## Computed distance to the site's neighbours and change in volume per atom of selected point defects in crystals that contain oxygen

This table gives calculated values of the distance to the site's neighbours and change in volume per atom for 18 point defects in crystals that contain oxygen. All calculations were carried out with PET-OMat-S in UPET 0.3.1.

```
crystal    crystal structure                      defect  mean distance to neighbours (Å)  change in volume (%)
YBi2ClO4              P4/mmm   S-doped, cell of 32 atoms                            3.597                  −1.2
BiFeO3                   R3c  Pb-doped, cell of 30 atoms                            2.557                  −0.6
KBa4Sb3O                Fmmm  Sr-doped, cell of 36 atoms                            2.384                  −0.8
Mg2Zn3O5                R-3m  La-doped, cell of 40 atoms                            2.333                   5.6
MgZnO2                Pmc2_1  In-doped, cell of 32 atoms                            2.140                   3.0
ScGaO3                   R3c   W-doped, cell of 40 atoms                            2.122                   1.7
SnO2                      P1                     6.25% N                            2.099                   0.5
In2Si2O7                C2/m  Mn-doped, cell of 33 atoms                            2.091                  −1.7
LaCrO3                  R-3c  Sn-doped, cell of 40 atoms                            2.066                   1.9
Ta2O5                   Pbam  Zr-doped, cell of 28 atoms                            2.036                   4.8
BaZrO3                I4/mcm   V-doped, cell of 40 atoms                            2.022                  −1.8
BaTiO3                   R3m  Fe-doped, cell of 35 atoms                            1.991                  −0.5
SiO2                  P3_221                    8.33% Au                            1.957                   2.9
Cr3MoO8                   Pm                     6.25% N                            1.954                   0.2
BaSrTi2O6                 Cm                     4.17% N                            1.902                   0.2
Al2O3                   C2/m                     8.33% N                            1.857                   1.3
ScAlGa2O6                 R3  Si-doped, cell of 40 atoms                            1.850                  −1.5
BaNiO2                  Cmcm                    12.5% Al                            1.847                   0.0
```

Knowing the distance to the site's neighbours of a crystal in this table tells us little about its change in volume per atom. Although the distance to the site's neighbours of Fe-doped BaTiO3 (1.991 Å) is almost equal to that of SiO2 with 8.33% Au (1.957 Å), their changes in volume per atom differ clearly, at −0.5 % and 2.9 %.